# Computed bulk modulus, mean nearest-neighbour distance and Fermi velocity for selected crystals of the CsCl type

For this exercise, the bulk modulus, mean nearest-neighbour distance and Fermi velocity of 8 crystals of the CsCl type were calculated with PW91, using SIESTA 5.4.2, and collected in the table below.

| crystal | bulk modulus (GPa) | mean nearest-neighbour distance (Å) | mean Fermi velocity (×10⁵ m/s) |
|---|---|---|---|
| TiNi | 169.06 | 2.604 | 3.417 |
| CuPd | 154.76 | 2.611 | 4.021 |
| AlIr | 232.46 | 2.618 | 4.341 |
| ZnAg | 102.14 | 2.740 | 14.723 |
| LiHg | 41.42 | 2.824 | 12.129 |
| MgAu | 98.88 | 2.851 | 13.708 |
| MgAg | 66.92 | 2.879 | 13.025 |
| LaAg | 53.14 | 3.285 | 4.570 |

On the whole, the mean nearest-neighbour distance was smaller where the bulk modulus was higher. Comparing MgAg with LiHg gave a counterexample. The bulk modulus of MgAg, 66.92 GPa, was higher than that of LiHg, 41.42 GPa, whereas its mean nearest-neighbour distance, 2.879 Å, was larger than the 2.824 Å found for LiHg.